Here are 9 sheets that contain tungsten. The density of states near the Fermi level and work function in each row come from r2SCAN+rVV10 calculations run in VASP. The geometries come from an earlier relaxation with PBE+D3(BJ), not from the method used for the values.

| crystal | form | DOS within 0.2 eV of the Fermi level (states/eV per atom) | work function (eV) |
|---|---|---|---|
| NbWS4 | single layer | 0.43 | 6.1 |
| NbW2S6 | single layer | 0.33 | 5.9 |
| NbW3S8 | single layer | 0.29 | 5.9 |
| NbWSe2S2 | single layer | 0.59 | 5.8 |
| TaWSe4 | 3 layers | 0.49 | 5.5 |
| NbWSe4 | single layer | 0.53 | 5.5 |
| NbWTe4 | 2 layers | 0.47 | 5.1 |
| WTe2 | 2 layers | 0.16 | 4.5 |
| ReWS4 | single layer | 0.46 | 4.5 |

Knowing the work function of a crystal in this table tells us little about its density of states near the Fermi level. The density of states near the Fermi level ranges from 0.16 states/eV per atom for WTe2 up to 0.59 states/eV per atom for NbWSe2S2. If we group by whether the crystals contain selenium, the 3 that do average 0.54 states/eV per atom in density of states near the Fermi level, and the others 0.36 states/eV per atom.